The table holds calculated electron affinity and band gap. It covers 11 single layers. The calculations used PBEsol in GPAW. Before these calculations, the structures were relaxed with r2SCAN.

```
crystal,electron affinity (eV),band gap (eV)
MnSb2F12,5.84,1.9
HfBr2,3.37,0.8
Hf3TiS8,5.57,0.7
Sb2Te3,4.03,0.7
W2MoSe2S4,4.00,1.6
ZrBr2,3.76,0.6
Ga2Te3,4.26,0.2
Bi2Te3,4.11,1.0
Pt2SnTe4S2,4.15,1.1
Bi2S2O,3.18,1.9
As2Te3,4.07,0.5
```

Split the table. The 5 crystals that contain tellurium average 0.7 eV in band gap. The others average 1.2 eV. In this table the band gap and the electron affinity show no clear relation.